## Bulk modulus and volume per atom in a set of crystals of space group Pm-3m

Here we look at 14 crystals of space group Pm-3m. Their bulk modulus and volume per atom were calculated with r2SCAN in VASP and are given in the table.

```
crystal   bulk modulus (GPa)  volume per atom (Å³)
CaMg3Se4               61.80                 22.05
Hf3MoC4               274.24                 11.83
K8SeS3                 19.66                 34.83
Sc3GaO                112.65                 16.43
SbO                   118.39                 16.45
Te                     54.53                 32.45
Ta3VC4                330.84                 10.71
TlMo3N                244.58                 14.63
SrB6                  152.96                 10.52
K8Se3S                 18.34                 36.79
Mg3CuO4               180.41                  9.21
GaIn3N4               194.55                 11.99
Mg3GaAs                43.19                 24.42
SrPb3S4                56.82                 26.86
```

K8Se3S has the largest volume per atom here, 36.79 Å³, while Mg3CuO4 has the smallest volume per atom, 9.21 Å³. On the whole, the bulk modulus goes down as the volume per atom goes up: where the volume per atom is larger, the bulk modulus tends to be lower. The tendency does not hold everywhere. Compare Hf3MoC4 and Mg3CuO4: the volume per atom is 11.83 Å³ for Hf3MoC4 and 9.21 Å³ for Mg3CuO4, while the bulk modulus is 274.24 GPa for Hf3MoC4 and 180.41 GPa for Mg3CuO4, so the bulk modulus of Hf3MoC4 is higher.